Lithium interstitials: defect formation energy and maximum shift of a host atom

The table lists defect formation energy and maximum shift of a host atom for 20 lithium interstitials. All values were obtained from LDA calculations in VASP 6.6.1.

```
crystal     crystal structure                                                                       defect  defect formation energy (eV)  max. shift of a host atom (Å)
AlGa2InS6                  R3                                            Li interstitial, cell of 31 atoms                          -1.2                           0.27
Li2TaNbO6                  R3                                            Li interstitial, cell of 41 atoms                          -0.9                           0.43
Se                     P3_121                                            Li interstitial, cell of 28 atoms                          -0.6                           0.20
Pb5SeS4                  R-3m                                            Li interstitial, cell of 31 atoms                          -0.3                           0.27
Ge3Sn                   P-4m2                                            Li interstitial, cell of 33 atoms                          -0.2                           0.05
Li5ScTeN2              P4/mmm                                            Li interstitial, cell of 37 atoms                          -0.2                           0.99
SiGe3                    P3m1                                            Li interstitial, cell of 37 atoms                          -0.1                           0.06
Ga3SbAsP                 P3m1                                            Li interstitial, cell of 25 atoms                           0.0                           0.09
NaAgSe                 P4/nmm                                            Li interstitial, cell of 25 atoms                           0.2                           0.29
Ga3PO7                    R3m                                            Li interstitial, cell of 34 atoms                           0.3                           0.16
Ba2SrTi3O9               P4mm                                            Li interstitial, cell of 31 atoms                           0.3                           0.33
MgZnO2                   P3m1  Li interstitial, +1.5% biaxial strain in the (0001) plane, cell of 37 atoms                           0.4                           0.18
MgTe              zinc blende                                            Li interstitial, cell of 33 atoms                           0.5                           0.08
Ba2CaWO6                 I4/m                                            Li interstitial, cell of 31 atoms                           0.8                           0.37
Ga2O3                    R-3c                                            Li interstitial, cell of 41 atoms                           0.8                           0.27
Al4GaCuO8               F-43m                                            Li interstitial, cell of 29 atoms                           1.1                           1.10
YScSi2O7                   C2                                            Li interstitial, cell of 34 atoms                           1.1                           0.37
Na3ClO                  Pm-3m                                            Li interstitial, cell of 36 atoms                           1.3                           0.57
ZnAl2O4                spinel                                            Li interstitial, cell of 29 atoms                           2.8                           0.30
MgO                 rock salt                                            Li interstitial, cell of 55 atoms                           5.3                           0.22
```

Among all entries, the Li interstitial in Al4GaCuO8 has the largest maximum shift of a host atom at 1.10 Å, while the Li interstitial in Ge3Sn has the smallest at 0.05 Å. We see no systematic dependence of maximum shift of a host atom on defect formation energy here. The 3 crystals that contain aluminium have a mean maximum shift of a host atom of 0.56 Å, the others 0.29 Å.